Crystals that contain lithium and their mean nearest-neighbour distance, bulk modulus and band gap

This update covers 9 crystals that contain lithium, with the mean nearest-neighbour distance, bulk modulus and band gap of each calculated with PBEsol in Quantum ESPRESSO. Band gaps calculated with PBEsol are usually smaller than measured ones.

```
crystal,structure,mean nearest-neighbour distance (Å),bulk modulus (GPa),band gap (eV)
Li3Mg5,Im-3m,2.994,29.1,0.000
Li2PdSb,F-43m,2.725,76.3,0.000
Li2AgAu,Heusler,2.664,60.7,0.000
Li3Ag,Cu3Au type,2.844,27.4,0.000
LiH,P6_3/mmc,1.868,30.4,1.525
LiCdCl3,cubic perovskite,2.771,36.1,1.722
KLiS,P4/nmm,2.720,30.7,3.170
Li2TaNbO6,Amm2,1.895,73.7,3.411
LiHO,R3m,1.308,50.7,4.708
```

As a rough rule here, the larger the band gap, the smaller the mean nearest-neighbour distance. The trend does not hold for LiCdCl3 compared with Li2AgAu. With 1.722 eV against 0.000 eV, LiCdCl3 has the larger band gap, but its mean nearest-neighbour distance of 2.771 Å is larger than that of Li2AgAu, which is 2.664 Å.